The table lists the mean nearest-neighbour distance, Young's modulus and longitudinal speed of sound of 18 crystals of four elements, calculated with PET-MAD-S 1.6+D3(BJ) in UPET 0.3.1.

| crystal | mean nearest-neighbour distance (Å) | Young's modulus (GPa) | longitudinal speed of sound (km/s) |
|---|---|---|---|
| Sc2AlIn3N6 (Cm) | 2.0197 | 153.43 | 6.53 |
| YSc4AlN6 (Pm) | 2.1698 | 336.63 | 8.91 |
| YSc2InN4 (R-3m) | 2.2857 | 305.42 | 7.70 |
| Zn4HgSe2S3 (R3m) | 2.3660 | 70.27 | 4.33 |
| Li2NbAgS4 (P-42m) | 2.3737 | 23.76 | 3.32 |
| Zn2BeHg3Se6 (Cm) | 2.4256 | 54.55 | 3.48 |
| Al2Ga2InAs5 (Cm) | 2.4573 | 93.85 | 4.89 |
| Mg3CdSeS3 (P3m1) | 2.4592 | 50.44 | 5.12 |
| Li2Zn2AsP (P-4m2) | 2.4786 | 125.58 | 5.58 |
| Mg3CdSe2S2 (Pm) | 2.4905 | 47.71 | 4.77 |
| ScAlGa2Se6 (R3) | 2.5168 | 62.00 | 4.48 |
| AlGa3Bi2As2 (Cm) | 2.5249 | 82.25 | 3.96 |
| BaSr7Zn4S12 (Pm) | 2.5560 | 79.79 | 4.84 |
| AlCd2AgTe4 (I-42m) | 2.6889 | 37.07 | 3.33 |
| LiZrAlPd (F-43m) | 2.7284 | 157.13 | 5.69 |
| MgZnCd4Te6 (Cm) | 2.7469 | 37.15 | 3.29 |
| MgCdHgTe3 (C222) | 2.7978 | 30.70 | 3.06 |
| Ba6BiAsN2 (Fm-3m) | 2.9322 | 69.51 | 3.71 |

Crystals with a higher Young's modulus mostly have a higher longitudinal speed of sound as well. AlGa3Bi2As2 and Mg3CdSeS3 run counter to this tendency. The Young's modulus of AlGa3Bi2As2 (82.25 GPa) exceeds that of Mg3CdSeS3 (50.44 GPa), whereas the longitudinal speed of sound of AlGa3Bi2As2 (3.96 km/s) is lower than that of Mg3CdSeS3 (5.12 km/s).

Averaged over the 4 crystals that contain nitrogen, the Young's modulus is 216.25 GPa. For the rest it is 68.02 GPa. The Young's modulus is highest for YSc4AlN6, at 336.63 GPa, and lowest for Li2NbAgS4, at 23.76 GPa.